Listed below are the calculated band gaps of 7 crystals of space group Amm2. The calculations were done with r2SCAN in GPAW. The geometries entering these calculations come from a prior relaxation with PBEsol. No calculation is needed for the mean atomic mass, which follows from the formula.

```
crystal    mean atomic mass (u)  band gap (eV)
TiAl3CuPt                 64.57            0.0
Si7Ge                     33.65            0.7
LaNbPb2O6                 74.22            2.9
KNbO3                     36.00            2.4
RbNbO3                    45.27            2.6
NaNbO3                    32.78            2.5
TaNiH                     80.22            0.0
```

Consider NaNbO3 2.5 eV, KNbO3 2.4 eV, RbNbO3 2.6 eV. Here one element is exchanged for the one below it in the same group, but the band gap does not follow a single direction. The mean atomic mass does not follow the band gap in any obvious way here. Averaged over the 4 crystals that contain niobium, the band gap is 2.6 eV. For the others, the mean is 0.2 eV.